Computed values of density of states near the Fermi level, formation energy and volume per atom for crystals that contain zirconium

For 16 crystals that contain zirconium, the density of states near the Fermi level, formation energy and volume per atom were calculated with LDA, using VASP, and the results are collected in the following table.

| crystal | DOS within 0.2 eV of the Fermi level (states/eV per atom) | formation energy (eV/atom) | volume per atom (Å³) |
|---|---|---|---|
| ZrHf3N4 (Imm2) | 0.242 | -2.171 | 11.25 |
| Zr4CN3 (Cmmm) | 0.278 | -1.908 | 11.86 |
| Zr2CO (R-3m) | 0.296 | -2.068 | 12.12 |
| ZrIn3N4 (Pm-3m) | 0.263 | -0.418 | 12.44 |
| ZrRuPb2O6 (P4/mmm) | 0.491 | -2.016 | 12.85 |
| ZrNbGe2O6 (P4/mmm) | 0.359 | -2.227 | 12.88 |
| BaNaZr2O6 (P4/mmm) | 0.610 | -3.198 | 14.11 |
| ZrNi2Sb (Heusler) | 0.356 | -0.488 | 14.81 |
| ZrNi2Sb (P6_3/mmc) | 0.718 | -0.641 | 15.17 |
| ZrTiTa2Si4 (Pmm2) | 0.493 | -0.436 | 15.46 |
| ScZrInCo2 (Cmmm) | 0.980 | -0.417 | 15.84 |
| Zr2HfTiSi4 (Pmm2) | 0.407 | -0.595 | 16.46 |
| Zr2HfFe (P4/mmm) | 1.178 | -0.118 | 17.89 |
| Zr4ZnPt (C2/m) | 0.703 | -0.463 | 19.10 |
| Zr5Nb3 (Pm) | 1.280 | 0.157 | 19.85 |
| Mg3Zr3Tl2 (Amm2) | 0.760 | -0.102 | 21.03 |

The volume per atom and the density of states near the Fermi level are seen to rise together in most cases, so that crystals with a larger volume per atom tend to show a higher density of states near the Fermi level. The trend does not hold for ZrNi2Sb (Heusler) and ZrRuPb2O6: although ZrNi2Sb (Heusler) has the larger volume per atom of the two (14.81 Å³ against 12.85 Å³), its density of states near the Fermi level of 0.356 states/eV per atom is lower than the 0.491 states/eV per atom of ZrRuPb2O6. Of the crystals listed, Zr5Nb3 has the highest density of states near the Fermi level (1.280 states/eV per atom), while ZrHf3N4 has the lowest density of states near the Fermi level (0.242 states/eV per atom). Averaged over the 3 crystals that contain nitrogen, the density of states near the Fermi level comes to 0.261 states/eV per atom, against 0.664 states/eV per atom for the crystals that do not.

LDA usually gives volumes slightly smaller than measured, and so densities slightly too high.